Point defects in crystals that contain oxygen: calculated maximum atomic spin moment and maximum gap near the Fermi level

The table below collects the calculated maximum atomic spin moment and maximum gap near the Fermi level of 10 point defects in crystals that contain oxygen, obtained with RPBE in SIESTA 5.4.2. The crystal structures had been relaxed with PBEsol before these calculations.

| crystal | crystal structure | defect | max. spin moment of an atom (μB) | max. gap near the Fermi level (eV) |
|---|---|---|---|---|
| MgZnO2 | P3m1 | 12.5% Cu | 0.570 | 1.2 |
| ZrHfSi2O8 | I-4m2 | Sb-doped, cell of 36 atoms | 0.338 | 1.9 |
| SrSb2O6 | P-31m | Sb vacancy, cell of 26 atoms | 0.722 | 2.3 |
| KTaO3 | cubic perovskite | Ta vacancy, cell of 34 atoms | 0.492 | 2.7 |
| YTaO4 | P2_1 | 6.25% F | 0.227 | 3.2 |
| AlGaO3 | Cm | Ga vacancy (6-fold site), cell of 29 atoms | 0.522 | 3.3 |
| Mg3ZnO4 | Pm-3m | Zn vacancy, cell of 31 atoms | 0.145 | 3.3 |
| KLi4NbO5 | P-1 | W-doped, cell of 44 atoms | 0.676 | 3.5 |
| Li2TaNbO6 | R3 | W-doped, cell of 40 atoms | 0.620 | 3.6 |
| Li2AlGaO4 | C222_1 | 12.5% Ti | 0.672 | 4.1 |

At the top of the range in maximum gap near the Fermi level stands Li2AlGaO4 with 12.5% Ti with 4.1 eV, while MgZnO2 with 12.5% Cu, with 1.2 eV, sits at the bottom. Here the maximum gap near the Fermi level and the maximum atomic spin moment appear to vary independently of each other. On average, the maximum gap near the Fermi level is 3.7 eV for the 3 crystals that contain lithium, against 2.6 eV for the rest.